The table summarizes PBEsol results from VASP 6.6.1 for the effective hole mass and maximum zone-centre phonon frequency without LO shift of 15 crystals that contain sulfur.

```
crystal,hole mass (mₑ),"max. phonon at Γ, no LO shift (cm⁻¹)"
AgHS (Pmc2_1),0.6,2475.09
In2CdS4 (spinel),0.9,350.93
Mg5Se4S (Immm),0.6,312.12
Na3BS3 (C2/c),1.8,797.05
BeHgS2 (P3m1),0.4,582.30
SrCa2S3 (P-3m1),0.5,307.32
Ba2MgS3 (P-3m1),0.5,290.47
LiGa2AgS4 (I-42m),0.8,408.61
LiZnInS2 (I-4m2),0.5,436.32
Zn3CdSeS3 (R3m),0.3,307.23
MgZn2CdS4 (I-42m),0.4,371.26
LiYS2 (R-3m),0.9,308.96
Hf2SN2 (P6_3/mmc),0.4,633.88
Ga2Cu2TeS3 (C2),0.3,331.69
ScGaCu2S4 (I-42m),1.1,370.49
```

Of all entries, AgHS shows the highest maximum zone-centre phonon frequency without LO shift, 2475.09 cm⁻¹, and Ba2MgS3 the lowest, 290.47 cm⁻¹. No obvious connection between the maximum zone-centre phonon frequency without LO shift and the effective hole mass emerges from these values. Compare MgZn2CdS4 (maximum zone-centre phonon frequency without LO shift 371.26 cm⁻¹, effective hole mass 0.4 mₑ) with ScGaCu2S4 (maximum zone-centre phonon frequency without LO shift 370.49 cm⁻¹, effective hole mass 1.1 mₑ): nearly equal in maximum zone-centre phonon frequency without LO shift, yet clearly apart in effective hole mass.